Below are 6 manganese-doped crystals with their change in volume per atom and density of states near the Fermi level. All values come from HISS calculations run in the unnamed plane-wave code.

<table>
<tr><th>crystal</th><th>crystal structure</th><th>defect</th><th>change in volume (%)</th><th>DOS within 0.4 eV of the Fermi level (states/eV per atom)</th></tr>
<tr><td>VRh</td><td>P4/mmm</td><td>Mn-doped, cell of 32 atoms</td><td>0.053</td><td>0.529</td></tr>
<tr><td>Cu3Sn</td><td>P6_3/mmc</td><td>Mn-doped, cell of 24 atoms</td><td>1.752</td><td>0.217</td></tr>
<tr><td>Al5Mo</td><td>P6_322</td><td>Mn-doped, cell of 36 atoms</td><td>-1.097</td><td>0.161</td></tr>
<tr><td>TiCr2</td><td>cubic Laves</td><td>Mn-doped, cell of 24 atoms</td><td>-0.455</td><td>0.350</td></tr>
<tr><td>WB2</td><td>P6_3/mmc</td><td>Mn-doped, cell of 48 atoms</td><td>-0.885</td><td>0.212</td></tr>
<tr><td>NiSi2</td><td>fluorite</td><td>Mn-doped, cell of 24 atoms</td><td>0.375</td><td>0.145</td></tr>
</table>

The largest change in volume per atom in the table belongs to Mn-doped Cu3Sn (1.752 %), the smallest to Mn-doped Al5Mo (-1.097 %). In this set, the density of states near the Fermi level does not follow the change in volume per atom in any clear way.